# Overview of the calculated work function and density of states near the Fermi level of films that contain carbon

Calculations with PBE in GPAW 26.7.0 were carried out for 13 films that contain carbon. The resulting work function and density of states near the Fermi level are summarized in the table.

```
crystal            crystal structure                     film  work function (eV)  DOS within 0.2 eV of the Fermi level (states/eV per atom)
LiC6(10-10)                   P6/mmm                    7.5 Å                5.27                                                      0.305
LiScBC2(110)                       –   9 Å, Li at the surface                4.73                                                      0.371
Si3Ge2SnC2(11-20)               P3m1                    5.5 Å                4.72                                                      0.457
WC(11-20)                   wurtzite                    9.4 Å                4.55                                                      0.500
HfTa2C3(001)                    Immm                    9.6 Å                4.31                                                      0.354
Ta2NbC3(10-10)                 P-3m1                   13.7 Å                4.18                                                      0.310
TaNbCN(11-20)                    R3m                    4.7 Å                4.10                                                      0.630
TaAlSiC(11-20)                   R3m                    9.2 Å                4.07                                                      0.330
Ta2SeC(11-20)                  P-6m2                    7.9 Å                3.97                                                      0.457
Ti2Nb3C5(001)                      –  11 Å, Ti at the surface                3.91                                                      0.417
Ti2AlC(10-10)               P6_3/mmc                    8.0 Å                3.84                                                      0.700
Ti3NbAl2C2(11-20)               P3m1                    4.6 Å                3.73                                                      0.783
Hf2TiCN2(110)                 I4/mmm                    8.9 Å                2.73                                                      0.229
```

Within this set, the work function cannot be inferred from the density of states near the Fermi level, as no clear trend connects the two. Averaged over the 4 crystals that contain titanium, the work function is 3.55 eV. For the other crystals, the average is 4.43 eV.